# The maximum gap near the Fermi level and maximum atomic spin moment of point defects in crystals that contain hydrogen

The table below gives the maximum gap near the Fermi level and maximum atomic spin moment of 7 point defects in crystals that contain hydrogen, calculated with LDA in SIESTA. Keep in mind that the structures were not relaxed with the same method: the relaxation was done with r2SCAN.

```
crystal   crystal structure                        defect  max. gap near the Fermi level (eV)  max. spin moment of an atom (μB)
Mg2FeH6               Fm-3m  Mg vacancy, cell of 35 atoms                                 1.4                               0.5
NaLiSiH6              F-43m   H vacancy, cell of 35 atoms                                 0.9                               0.3
KH                rock salt   H vacancy, cell of 31 atoms                                 2.2                               0.1
LiHF2                  R-3m     O-doped, cell of 32 atoms                                 6.6                               0.8
LiHS                 Pmc2_1     P-doped, cell of 24 atoms                                 2.1                               0.6
GaHO2                Pmn2_1    Mg-doped, cell of 32 atoms                                 3.3                               0.2
MgH2                 rutile  Mg vacancy, cell of 47 atoms                                 2.9                               0.2
```

The largest maximum gap near the Fermi level in the table belongs to O-doped LiHF2, at 6.6 eV, and the smallest to the H vacancy in NaLiSiH6, at 0.9 eV. In this table there is no clear relation between maximum atomic spin moment and maximum gap near the Fermi level.